Results for point defects in crystals that contain antimony: distance to the site's neighbours and maximum gap near the Fermi level

The 11 point defects in crystals that contain antimony in the table below were calculated with r2SCAN in the unnamed plane-wave code, and for each we give the distance to the site's neighbours and maximum gap near the Fermi level.

```
crystal      crystal structure                             defect  mean distance to neighbours (Å)  max. gap near the Fermi level (eV)
Ga7SbAs3P3                Imm2         Si-doped, cell of 28 atoms                           2.3859                                0.87
BiSb3Br4O4                   –  Si-doped, sheet, cell of 24 atoms                           1.7093                                1.76
ZrHf2Ni4Sb4              I-42m         Rh-doped, cell of 44 atoms                           2.6616                                0.71
Sb4Te3Se2S                   –  As-doped, sheet, cell of 20 atoms                           2.9330                                0.56
CuSbS2                    Pnma         Hf-doped, cell of 32 atoms                           2.5037                                0.39
NbSbO4                  Pna2_1                             25% Sn                           2.1770                                1.22
GaAlSb2                  I-42d         As-doped, cell of 32 atoms                           2.5162                                0.94
BiSbTeSe2                    –  Si-doped, sheet, cell of 35 atoms                           2.7552                                0.34
Zr3Ni3Sb4                I-43d         Cu-doped, cell of 40 atoms                           2.7044                                0.50
Ga4CdSb4Se                 R3m          I-doped, cell of 40 atoms                           2.9972                                0.21
FeSbO4                    Cmmm         Cl-doped, cell of 24 atoms                           2.3918                                1.20
```

Looking at the distance to the site's neighbours, the largest value belongs to I-doped Ga4CdSb4Se (2.9972 Å) and the smallest to Si-doped BiSb3Br4O4 (1.7093 Å). Crystals with a larger maximum gap near the Fermi level tend to have a smaller distance to the site's neighbours, though not necessarily without exceptions. The trend does not hold for Rh-doped ZrHf2Ni4Sb4 and Hf-doped CuSbS2. Although the maximum gap near the Fermi level of Rh-doped ZrHf2Ni4Sb4 is larger (0.71 eV versus 0.39 eV), its distance to the site's neighbours (2.6616 Å) is larger than that of Hf-doped CuSbS2 (2.5037 Å). The mean distance to the site's neighbours is 2.0927 Å among the 3 entries that contain oxygen and 2.6822 Å among those that do not.